Density of states near the Fermi level, density and mean nearest-neighbour distance of crystals that contain vanadium

All density of states near the Fermi level, density and mean nearest-neighbour distance values in the following table come from r2SCAN-L calculations in VASP 6.6.1. The table covers 15 crystals that contain vanadium.

```
crystal   structure  DOS within 0.2 eV of the Fermi level (states/eV per atom)  density (g/cm³)  mean nearest-neighbour distance (Å)
Ta2VMo3      P4/mmm                                                      0.762             12.1                                 2.74
VGa          P4/mmm                                                      0.734              7.3                                 2.64
VMo            Cmmm                                                      0.935              8.4                                 2.62
V7Rh          Im-3m                                                      1.292              7.2                                 2.59
V7Ru          Im-3m                                                      1.450              7.1                                 2.59
V7Cu          Im-3m                                                      1.410              6.6                                 2.57
VGe           P2_13                                                      0.532              7.2                                 2.45
VSi2           Cmcm                                                      0.502              4.5                                 2.44
V2W3C5        P-6m2                                                      0.552             11.7                                 2.16
HfV3C4        Pm-3m                                                      0.571              7.9                                 2.15
NbVC2          R-3m                                                      0.460              6.9                                 2.15
TaV3C4        Pm-3m                                                      0.572              8.2                                 2.13
NbV3C4        Pm-3m                                                      0.575              6.3                                 2.13
VWSi2C4        P3m1                                                      0.321              6.3                                 1.91
VMoSi2C4       P3m1                                                      0.452              4.7                                 1.91
```

Crystals with a higher density of states near the Fermi level mostly have a larger mean nearest-neighbour distance as well. Compare NbV3C4 with VSi2: with density of states near the Fermi level values of 0.575 states/eV per atom and 0.502 states/eV per atom, the density of states near the Fermi level of NbV3C4 is higher. Its mean nearest-neighbour distance, however, is smaller, at 2.13 Å against 2.44 Å. Averaged over the 7 crystals that contain carbon, the density of states near the Fermi level is 0.500 states/eV per atom, against 0.952 states/eV per atom for the rest. The density of states near the Fermi level ranges from 0.321 states/eV per atom for VWSi2C4 up to 1.450 states/eV per atom for V7Ru.